### Calculated density and formation energy of crystals that contain hafnium

Each row is one of 13 crystals that contain hafnium. The columns give the density and formation energy. These were calculated in UPET 0.3.1 with PET-OMat-S.

| crystal | density (g/cm³) | formation energy (eV/atom) |
|---|---|---|
| Zr4Hf8AlGa3 (Fmm2) | 10.09 | -0.1501 |
| Hf3Ti2MoN6 (Pm) | 10.42 | -1.5442 |
| LiMg14Hf (Amm2) | 2.44 | 0.0538 |
| HfGeSn4N8 (Pm) | 6.11 | -0.0676 |
| Hf2CN (Cm) | 13.12 | -1.4723 |
| HfMoSi2C4 (P3m1) | 6.30 | 0.0569 |
| Hf3P2Se3 (P-62m) | 8.26 | -0.8827 |
| Hf3PbSe8 (Cmmm) | 6.80 | -0.8838 |
| Ba3Hf3Al2C2 (P-4m2) | 6.71 | 0.2966 |
| HfNbC (Cm) | 10.24 | -0.5872 |
| HfTiMo2Si4 (Pmm2) | 7.06 | -0.3496 |
| Hf2Au (I4/mmm) | 14.92 | -0.4501 |
| Hf2Nb4B5 (C2) | 8.49 | -0.5206 |

The formation energy and the density tend to move in opposite directions. A higher formation energy mostly goes with a lower density. Zr4Hf8AlGa3 is an exception. Its formation energy is higher than that of Hf3PbSe8 (-0.1501 eV/atom against -0.8838 eV/atom). But its density is higher: 10.09 g/cm³ against 6.80 g/cm³.

The trend likewise fails for Hf2Au and Hf3P2Se3. With -0.4501 eV/atom, Hf2Au has a higher formation energy than Hf3P2Se3 at -0.8827 eV/atom. But Hf2Au has a higher density: 14.92 g/cm³ against 8.26 g/cm³. The mean formation energy is -1.0280 eV/atom for the crystals that contain nitrogen. There are 3 of them. The mean for all other crystals is -0.3417 eV/atom.